Calculations with MACE-MPA-0+D3(BJ), run in MACE, gave the defect formation energy, outward shift of the neighbours and maximum shift of a host atom of 9 point defects in crystals that contain zinc, which are listed in the table.

\begin{tabular}{lrrrrr}
\hline
crystal & crystal structure & defect & defect formation energy (eV) & mean outward shift of neighbours (Å) & max. shift of a host atom (Å) \\
\hline
ZnH4SeN2 & P2\_1 & Zn-on-Se antisite, cell of 32 atoms & 3.144 & 0.09 & 0.485 \\
Zn2CdO3 & Cmc2\_1 & O vacancy (site 2 of 3), cell of 23 atoms & 3.511 & -0.16 & 0.467 \\
ZnSiO3 & R32 & Zn vacancy, cell of 39 atoms & 3.729 & -0.01 & 0.336 \\
MgZnSn2O6 & R3 & O vacancy (site 1 of 2), cell of 39 atoms & 4.485 & 0.06 & 0.251 \\
ZnIn4CdO8 & F-43m & In vacancy, cell of 27 atoms & 8.192 & 0.16 & 0.215 \\
LaZnPO & P4/nmm & P vacancy, −2.4\% biaxial strain in the (001) plane, cell of 31 atoms & 2.199 & -0.20 & 0.205 \\
ZnAlInSe4 & I-4 & Al-on-In antisite, cell of 35 atoms & -0.767 & -0.19 & 0.189 \\
Cu2ZnSnS4 & I-42m & Cu-on-Sn antisite, cell of 32 atoms & 1.352 & -0.17 & 0.170 \\
MgZnSi2O6 & R3 & Zn-on-Mg antisite, cell of 40 atoms & 3.230 & 0.02 & 0.028 \\
\hline
\end{tabular}

The defect formation energy ranged from -0.767 eV for the Al-on-In antisite in ZnAlInSe4 to 8.192 eV for the In vacancy in ZnIn4CdO8, so these two crystals had the lowest and the highest defect formation energy in the set. On the whole, the defect formation energy was higher where the outward shift of the neighbours was larger, although the tendency was not strict. The Zn-on-Se antisite in ZnH4SeN2 did not follow this tendency. Its outward shift of the neighbours was larger than that of the Zn vacancy in ZnSiO3 (0.09 Å against -0.01 Å), yet its defect formation energy was lower, at 3.144 eV against 3.729 eV. Averaged over the 6 crystals that contain oxygen, the defect formation energy was 4.224 eV. For the other crystals, the mean was 1.243 eV. All defects were treated as neutral. Their energies were taken relative to the pure elements, with which the atoms were exchanged.